## Crystals that contain beryllium compared by band gap and mean nearest-neighbour distance

I calculated the band gap and mean nearest-neighbour distance for 9 crystals that contain beryllium with r2SCAN+rVV10, using VASP, and put the results in the table below. The mean atomic mass column comes straight from the formula, not from the calculations.

| crystal | band gap (eV) | mean nearest-neighbour distance (Å) | mean atomic mass (u) |
|---|---|---|---|
| BeBr2 (Ibam) | 5.83 | 2.1915 | 56.3 |
| BeC2 (rutile) | 1.88 | 1.4137 | 11.0 |
| BeS (zinc blende) | 3.53 | 2.1059 | 20.5 |
| ZnBeS2 (P3m1) | 3.51 | 2.1634 | 34.6 |
| BeTe (P-3m1) | 2.23 | 2.4568 | 68.3 |
| BeHgS2 (P3m1) | 1.10 | 2.1964 | 68.4 |
| BePbS2 (P3m1) | 0.88 | 2.3066 | 70.1 |
| BeSe (zinc blende) | 3.06 | 2.2327 | 44.0 |
| MgBe3Te4 (P-43m) | 2.44 | 2.5149 | 70.2 |

There is a general tendency for the mean nearest-neighbour distance to be larger where the mean atomic mass is higher, with some exceptions. A case that breaks the pattern is BeBr2. Its mean atomic mass is higher than that of BeSe (56.3 u vs. 44.0 u), and still its mean nearest-neighbour distance is smaller, 2.1915 Å against 2.2327 Å for BeSe. The largest mean nearest-neighbour distance here belongs to MgBe3Te4, at 2.5149 Å. The smallest mean nearest-neighbour distance belongs to BeC2, at 1.4137 Å.